Computed elastic constant C11, volume per atom and elastic constant C44 of crystals that contain hafnium

rev-vdW-DF2 calculations with CP2K 2026.2 were performed for 8 crystals that contain hafnium, and the resulting elastic constant C11, volume per atom and elastic constant C44 are given in the table.

| crystal | structure | C11 (GPa) | volume per atom (Å³) | C44 (GPa) |
|---|---|---|---|---|
| HfNbCN | P4/mmm | 551.34 | 11.504 | 146 |
| HfOs | CsCl type | 422.60 | 16.893 | 113 |
| SrHfN2 | R-3m | 325.76 | 14.282 | 109 |
| HfTeSe | P3m1 | 98.31 | 28.086 | 12 |
| HfMoS4 | P-6m2 | 180.02 | 19.514 | 9 |
| HfSnSe4 | P-3m1 | 109.81 | 26.297 | 9 |
| HfSnS4 | P3m1 | 130.43 | 22.887 | 8 |
| Hf3TiTe8 | R-3m | 77.93 | 30.942 | 6 |

Among the crystals listed, Hf3TiTe8 exhibits the largest volume per atom, at 30.942 Å³, while HfNbCN exhibits the smallest, at 11.504 Å³. Crystals with a larger volume per atom tend to show a lower elastic constant C11. One counterexample is found in HfOs, whose volume per atom is larger than that of SrHfN2 (16.893 Å³ against 14.282 Å³) while its elastic constant C11 is higher (422.60 GPa against 325.76 GPa).